# Density and volume per atom of crystals that contain germanium

The density and volume per atom shown here were calculated for 14 crystals that contain germanium with VASP at the RPBE level.

| crystal | density (g/cm³) | volume per atom (Å³) |
|---|---|---|
| Ir2SiGe (Pmn2_1) | 13.02 | 15.47 |
| Ni3Pt3SiGe2 (Pm) | 12.18 | 14.16 |
| CoGe (P2_13) | 8.56 | 12.77 |
| TiVWGe6 (P2) | 8.40 | 15.78 |
| LaFe2Ge2 (I4/mmm) | 7.36 | 17.85 |
| Ni2SiGe (Pmn2_1) | 6.82 | 13.28 |
| HfTiGe2O8 (Immm) | 6.27 | 11.02 |
| ZrGe (NiAs type) | 6.16 | 22.08 |
| Ni2PdSi4Ge (Pm) | 5.51 | 15.41 |
| SiGe7 (Pmm2) | 4.59 | 24.24 |
| SiGe2Sn (P-4m2) | 4.57 | 26.51 |
| SiGe2Sn (R3m) | 4.55 | 26.66 |
| MgGeN2 (P2_1/c) | 3.94 | 13.16 |
| SiGeN2O (Cm) | 3.57 | 13.45 |

The table shows no clear relation between volume per atom and density. The density follows from the mean atomic mass in u over the volume per atom in Å³, times 1.6605 for a result in g/cm³. Ir2SiGe and Ni2PdSi4Ge have nearly the same volume per atom (15.47 Å³ and 15.41 Å³) but clearly different densities (13.02 g/cm³ and 5.51 g/cm³).